Effective electron mass, Debye temperature, Poisson's ratio and longitudinal speed of sound across crystals of space group Cm

This entry collects effective electron mass, Debye temperature, Poisson's ratio and longitudinal speed of sound of 6 crystals of space group Cm. We calculated everything with r2SCAN, using the unnamed code.

| crystal | electron mass (mₑ) | elastic Debye temperature (K) | Poisson's ratio | longitudinal speed of sound (km/s) |
|---|---|---|---|---|
| Al4GaInN6 | 0.27 | 719.2 | 0.2626 | 8.604 |
| Sc2SiGeO7 | 2.17 | 604.3 | 0.3170 | 8.013 |
| Si9Ge2Sn | 0.27 | 508.8 | 0.2118 | 7.120 |
| AlGaInSb3 | 0.05 | 251.3 | 0.2571 | 4.176 |
| Zn3HgSe4 | 0.09 | 227.1 | 0.3260 | 3.881 |
| Cd3HgTe2SeS | 0.06 | 163.1 | 0.3605 | 3.276 |

The effective electron mass of Sc2SiGeO7 is largest in the table at 2.17 mₑ, while that of AlGaInSb3 is smallest at 0.05 mₑ. There is a general tendency for a higher longitudinal speed of sound to come with a larger effective electron mass. Compare Al4GaInN6 with Sc2SiGeO7: longitudinal speed of sound is 8.604 km/s and 8.013 km/s, effective electron mass is 0.27 mₑ and 2.17 mₑ. So Al4GaInN6 has the higher longitudinal speed of sound but the smaller effective electron mass.